Results for crystals of space group P-3m1 that contain selenium: maximum zone-centre phonon frequency without LO shift, volume per atom and formation energy

Using VASP 6.6.1 and PBE, we obtained the maximum zone-centre phonon frequency without LO shift, volume per atom and formation energy of 9 crystals of space group P-3m1 that contain selenium, listed in the table that follows.

| crystal | max. phonon at Γ, no LO shift (cm⁻¹) | volume per atom (Å³) | formation energy (eV/atom) |
|---|---|---|---|
| Ge2PbSe3 | 175 | 25.02 | −0.31 |
| Sn3Te2Se | 136 | 31.12 | −0.33 |
| Sn3TeSe2 | 146 | 29.29 | −0.39 |
| Cd3SeS2 | 246 | 21.74 | −0.48 |
| SnPb2Se3 | 147 | 29.33 | −0.52 |
| Mg2GeSe3 | 299 | 21.71 | −0.87 |
| Mg2SnSe3 | 288 | 23.34 | −0.93 |
| Mg2CdSe3 | 301 | 21.86 | −0.97 |
| Mg2PbSe3 | 286 | 23.83 | −0.98 |

On the whole, the maximum zone-centre phonon frequency without LO shift falls as the formation energy rises. The trend does not hold for Ge2PbSe3 and Sn3TeSe2. Although the formation energy of Ge2PbSe3 is higher (−0.31 eV/atom versus −0.39 eV/atom), its maximum zone-centre phonon frequency without LO shift (175 cm⁻¹) is higher than that of Sn3TeSe2 (146 cm⁻¹). The tendency also fails for Mg2GeSe3 compared with Mg2PbSe3. The formation energy of Mg2GeSe3 is higher (−0.87 eV/atom against −0.98 eV/atom), and yet its maximum zone-centre phonon frequency without LO shift is higher than that of Mg2PbSe3 (299 cm⁻¹ against 286 cm⁻¹). The formation energy ranges from −0.98 eV/atom for Mg2PbSe3 to −0.31 eV/atom for Ge2PbSe3. Going down the group in the series Mg2GeSe3 −0.87 eV/atom, Mg2SnSe3 −0.93 eV/atom, Mg2PbSe3 −0.98 eV/atom, the formation energy falls at every step. Of the crystals listed, 4 contain magnesium. Their formation energy averages −0.94 eV/atom, against −0.41 eV/atom for the remaining ones.